Band gaps of crystals that contain calcium

Here we list band gaps for 12 crystals that contain calcium. The calculations used PBE0@PBE and were run in GPAW. Structure relaxation was done with PBE prior to the calculations listed here. The mean atomic mass is given by the formula of each crystal. It is not a result of the calculations. Not all of these crystals may be possible to make. Calculations of this kind do not show this. Some exist only on paper.

```
crystal     structure  mean atomic mass (u)  band gap (eV)
BaCaZr2O6        P4mm                 45.59          5.610
CaHfSO2        P4/mmm                 56.53          4.660
CaLiAlF6        P-31m                 20.89          5.338
SrCaZrHfO6        I-4                 49.34          6.516
Ba3CaCl4F4       I4mm                 55.82          7.598
CaHgI2F2         R-3m                 88.74          4.434
BaCaYTaO6       F-43m                 54.33          5.897
CaPbTe2        P4/mmm                125.62          2.043
CaMg2Sb2        P-3m1                 66.44          2.027
CaHf2SnO6        Amm2                 61.18          5.098
CaLiGaF6        P-31c                 25.64          9.450
Ca3PbF8         Pm-3m                 39.95          7.256
```

CaLiGaF6 has the largest band gap in the table, 9.450 eV. CaMg2Sb2 has the smallest band gap, 2.027 eV. As a rule of thumb, a higher mean atomic mass comes with a smaller band gap in this table. Some crystals do not follow it. The trend does not hold for Ba3CaCl4F4 and CaLiAlF6. Mean atomic mass: 55.82 u for Ba3CaCl4F4, 20.89 u for CaLiAlF6. Band gap: 7.598 eV for Ba3CaCl4F4, 5.338 eV for CaLiAlF6. So Ba3CaCl4F4 has the higher mean atomic mass, but its band gap is larger. For the 5 crystals that contain fluorine, the band gap averages 6.815 eV. For the remaining crystals it averages 4.550 eV.